**Table of shear modulus, electronic permittivity and static permittivity for crystals of four elements**

This exercise uses 9 crystals of four elements. Their shear modulus, electronic permittivity and static permittivity come from calculations with r2SCAN in the unnamed plane-wave code.

\begin{tabular}{lrrrr}
\hline
crystal & structure & shear modulus (GPa) & electronic relative permittivity & static relative permittivity \\
\hline
Th2SiGeO8 & I-4m2 & 57.5 & 3.6 & 13 \\
Sc2AlInO6 & R3 & 87.8 & 4.1 & 15 \\
CsBa2AsBr2 & P-6m2 & 11.2 & 4.4 & 11 \\
Li2In2SeS3 & C2 & 17.2 & 4.8 & 8 \\
ZnBe3SeS3 & R3m & 52.8 & 5.3 & 8 \\
AlGa3In2N6 & P31m & 90.9 & 5.8 & 11 \\
YAlInN3 & P3m1 & 93.6 & 7.4 & 40 \\
YSc2In2N5 & Imm2 & 117.1 & 8.4 & 49 \\
Li4Zn4As3P & P-43m & 49.3 & 9.8 & 15 \\
\hline
\end{tabular}

- The shear modulus and the static permittivity mostly rise together. A crystal with a higher shear modulus usually has a higher static permittivity.
- AlGa3In2N6 has a higher shear modulus than Li4Zn4As3P (90.9 GPa against 49.3 GPa). Yet its static permittivity is lower: 11 against 15.
- YSc2In2N5 has the highest shear modulus in the table, 117.1 GPa. The lowest shear modulus belongs to CsBa2AsBr2, with 11.2 GPa.
- Take the 3 crystals that contain nitrogen. Their shear modulus is 100.5 GPa on average. The remaining crystals average 46.0 GPa.